Below are the ionisation energy, electron affinity and minimum direct gap of 10 films with (11-20) faces. All values come from PW91 calculations run in SIESTA 5.4.2. Structures used here come from an earlier relaxation with PBEsol.

| crystal | crystal structure | film | ionisation energy (eV) | electron affinity (eV) | minimum direct gap (eV) |
|---|---|---|---|---|---|
| LaYO3(11-20) | P3m1 | 5.7 Å | 3.6 | 0.604 | 3.311 |
| KNaI2(11-20) | R-3m | 7.1 Å | 4.9 | 1.535 | 3.403 |
| Sc2O3(11-20) | R3m | 6.8 Å | 5.1 | 1.891 | 3.223 |
| Mg2Zn3Se2S3(11-20) | R3m | 7.9 Å | 6.1 | 3.155 | 2.915 |
| TiSiC2(11-20) | P6_3mc | 6.4 Å | 4.2 | 3.355 | 0.867 |
| Cd5SeS4(11-20) | R3m | 4.2 Å | 5.8 | 3.507 | 2.326 |
| AlGa2AsP2(11-20) | P3m1 | 3.9 Å | 5.5 | 3.570 | 2.071 |
| Al2PN(11-20) | P3m1 | 5.2 Å | 5.3 | 3.870 | 1.646 |
| VGaC2(11-20) | P6_3mc | 6.6 Å | 4.4 | 3.909 | 0.574 |
| HgCdSe2(11-20) | P3m1 | 8.7 Å | 5.6 | 4.207 | 1.373 |

Crystals with a larger electron affinity mostly have a smaller minimum direct gap. AlGa2AsP2(11-20) and TiSiC2(11-20) go against this tendency. The electron affinity of AlGa2AsP2(11-20) is larger (3.570 eV against 3.355 eV), yet its minimum direct gap is larger: 2.071 eV against 0.867 eV. The electron affinity is largest for HgCdSe2(11-20) (4.207 eV) and smallest for LaYO3(11-20) (0.604 eV).